# Crystals that contain aluminium: effective electron mass, band gap and birefringence

Listed below are 7 crystals that contain aluminium together with their effective electron mass, band gap and birefringence, each obtained from a PBE+D3(BJ) calculation in VASP.

| crystal | structure | electron mass (mₑ) | band gap (eV) | birefringence, extraordinary less ordinary index |
|---|---|---|---|---|
| Al4SeS3 | P3m1 | 0.5 | 1.294 | -0.34 |
| Al2SeS | P6_3mc | 0.5 | 1.226 | -0.34 |
| ScAlO3 | P3m1 | 0.5 | 3.575 | -0.17 |
| YAlO3 | P3m1 | 0.4 | 2.841 | -0.08 |
| MgAl2Se2S2 | R-3m | 0.2 | 2.316 | -0.08 |
| Al4Sb3As | P-43m | 0.2 | 0.794 | 0.00 |
| AlN | wurtzite | 0.3 | 4.239 | 0.05 |

If the table is divided according to whether the crystals contain sulfur, the 3 that do have a mean birefringence of -0.25 and the rest -0.05. As a rule, though not without exceptions, the crystals with a higher birefringence are those with a smaller effective electron mass. AlN and MgAl2Se2S2 illustrate an exception: the birefringence of AlN (0.05) is higher than that of MgAl2Se2S2 (-0.08), but the effective electron mass of AlN (0.3 mₑ) is larger than that of MgAl2Se2S2 (0.2 mₑ). Calculated band gaps from PBE+D3(BJ) generally fall short of measured ones.